Each row of the table is one of 9 point defects in crystals that contain potassium. The columns hold distance to the site's neighbours, change in volume per atom and maximum gap near the Fermi level. These were obtained from calculations with LDA in VASP.

| crystal | crystal structure | defect | mean distance to neighbours (Å) | change in volume (%) | max. gap near the Fermi level (eV) |
|---|---|---|---|---|---|
| KLaTi2O6 | P4/mmm | 16.7% N | 1.92 | 2.012 | 1.1 |
| K2BrCl | R-3m | 14.3% Se | 3.19 | 1.299 | 3.4 |
| KScO2 | R-3m | Eu-doped, cell of 28 atoms | 2.52 | -1.263 | 3.1 |
| RbKCl2 | P4/mmm | Cu-doped, cell of 32 atoms | 2.88 | -1.082 | 2.7 |
| RbKIBr | R3m | Te-doped, cell of 28 atoms | 3.47 | 1.485 | 2.8 |
| KNbO3 | P4mm | 25% W, +2.25% biaxial strain in the (001) plane | 1.95 | -0.637 | 1.4 |
| K2TaNbO6 | P4/mmm | Ti-doped, cell of 40 atoms | 1.97 | -0.643 | 1.5 |
| K2PtS2 | Immm | Cu-doped, cell of 35 atoms | 2.30 | -0.367 | 0.8 |
| KNaH2 | P4/mmm | 10% Sr | 2.43 | -0.486 | 2.0 |

No clear tendency links the change in volume per atom to the maximum gap near the Fermi level in these data. The change in volume per atom ranges from -1.263 % for Eu-doped KScO2 to 2.012 % for KLaTi2O6 with 16.7% N.